Using VASP 6.6.1, the band gap and electron affinity were calculated at the HSE06 level for 9 films with (11-20) faces, and the values are summarised in the following table. Structural relaxation had been performed separately, using PBEsol, before the properties were calculated.

```
crystal              crystal structure                    film  band gap (eV)  electron affinity (eV)
Na6BiSb(11-20)                   P-6m2                  13.4 Å            0.5                    3.31
GeSn4Te5(11-20)                   R-3m                   8.8 Å            0.7                    3.85
CsRb3CuIrC4(11-20)                P3m1                  10.9 Å            1.0                    1.17
Ge3TeSeS(11-20)                   P3m1                   7.9 Å            1.1                    3.88
Sc5Al3In2N10(11-20)                  –  8 Å, In at the surface            1.2                    2.97
GaIn2As2P(11-20)                  P3m1                   4.2 Å            2.3                    3.32
MnCdTe2(11-20)                    P3m1                   4.5 Å            2.5                    3.14
Cd2PCl(11-20)                     P3m1                   4.3 Å            2.8                    3.32
MgZn2S3(11-20)                    P3m1                   7.7 Å            3.9                    2.96
```

Within this set, the electron affinity does not vary with the band gap in any systematic way. Ge3TeSeS(11-20) shows the largest electron affinity (3.88 eV) and CsRb3CuIrC4(11-20) the smallest (1.17 eV). Crystals that contain tellurium, of which there are 3, show a mean electron affinity of 3.62 eV, against 2.84 eV for the rest of the table.